# Computed density and volume per atom for a set of crystals of space group P4/mmm

For 10 crystals of space group P4/mmm, the density and volume per atom were calculated with SevenNet-0 in SevenNet 0.13.0. The results follow. The mean atomic mass is not a computed result. It follows from the chemical formula.

```
crystal     mean atomic mass (u)  density (g/cm³)  volume per atom (Å³)
ScHF2                         21              2.1                 17.00
Fe6SiGe                       54              7.7                 11.74
CoNi                          59              9.0                 10.81
SrCaPBr                       60              3.4                 28.85
Al5Rh2Ru3                     64              7.9                 13.59
Ba2TaRuO6                     65              7.8                 13.89
Mg2ZnCdSe4                    68              5.2                 21.48
AlIn                          71              5.3                 22.32
Ba2ZrHfS6                     74              4.8                 25.56
HfSn2Pb3O9                    79              9.2                 14.14
```

SrCaPBr shows the largest volume per atom of the set, 28.85 Å³, and CoNi the smallest, 10.81 Å³. Where the density is higher, the volume per atom is mostly smaller. An exception is HfSn2Pb3O9. With a higher density than Fe6SiGe (9.2 g/cm³ and 7.7 g/cm³), it has the larger volume per atom (14.14 Å³ and 11.74 Å³). The mean atomic mass of HfSn2Pb3O9 is 79 u, that of Fe6SiGe is 54 u. Since density is mean atomic mass over volume per atom, the heavier atoms make HfSn2Pb3O9 denser than Fe6SiGe, despite its larger volume per atom.